Listed here are minimum direct gap, energy above the bulk and mean nearest-neighbour distance for 8 single layers that contain selenium. They were obtained from calculations with CP2K 2026.2 at the PBE+D4 level.

| crystal | minimum direct gap (eV) | energy above the bulk (J/m²) | mean nearest-neighbour distance (Å) |
|---|---|---|---|
| InSe | 1.7 | 0.309 | 2.67 |
| GaSe | 2.1 | 0.349 | 2.46 |
| Ga2TeSe | 1.2 | 0.352 | 2.51 |
| Bi4Te2Se3S | 1.1 | 0.379 | 2.94 |
| InSbSe3 | 1.3 | 0.390 | 2.78 |
| Bi2TeSe2 | 1.3 | 0.419 | 2.94 |
| Bi2Sb2Te3Se3 | 0.7 | 0.445 | 2.92 |
| Bi2SbAsTe5Se | 0.8 | 0.451 | 2.96 |

A higher energy above the bulk mostly goes with a larger mean nearest-neighbour distance in this set. Bi2Sb2Te3Se3 and Bi4Te2Se3S do not follow this tendency. Bi2Sb2Te3Se3 has the higher energy above the bulk (0.445 J/m² against 0.379 J/m²), but its mean nearest-neighbour distance (2.92 Å) is smaller than that of Bi4Te2Se3S (2.94 Å). Bi2SbAsTe5Se has the highest energy above the bulk in this set (0.451 J/m²). The lowest value is that of InSe (0.309 J/m²).